# Maximum zone-centre phonon frequency without LO shift and mean nearest-neighbour distance of crystals of the CsCl type

The table below lists the maximum zone-centre phonon frequency without LO shift and mean nearest-neighbour distance of 10 crystals of the CsCl type, calculated with MACE-MPA-0 in MACE 0.3.16.

| crystal | max. phonon at Γ, no LO shift (cm⁻¹) | mean nearest-neighbour distance (Å) |
|---|---|---|
| KBr | 77.2 | 3.51 |
| GdCd | 102.4 | 3.28 |
| TmCd | 101.1 | 3.20 |
| MgCd | 161.1 | 3.03 |
| ZrPt | 88.2 | 2.91 |
| TaNb | 182.2 | 2.87 |
| NbRu | 115.3 | 2.76 |
| TiMo | 217.9 | 2.74 |
| AlRh | 261.9 | 2.60 |
| MnW | 134.1 | 2.58 |

Crystals with a larger mean nearest-neighbour distance tend to have a lower maximum zone-centre phonon frequency without LO shift, though the trend is not strict. Among the crystals that break the pattern are GdCd and ZrPt, where a larger mean nearest-neighbour distance for GdCd (3.28 Å against 2.91 Å) goes with a higher maximum zone-centre phonon frequency without LO shift (102.4 cm⁻¹ against 88.2 cm⁻¹). The largest mean nearest-neighbour distance in the set belongs to KBr (3.51 Å), and the smallest belongs to MnW (2.58 Å). A near match in mean nearest-neighbour distance (2.76 Å for NbRu, 2.74 Å for TiMo) does not carry over to the maximum zone-centre phonon frequency without LO shift, which is 115.3 cm⁻¹ for NbRu and 217.9 cm⁻¹ for TiMo.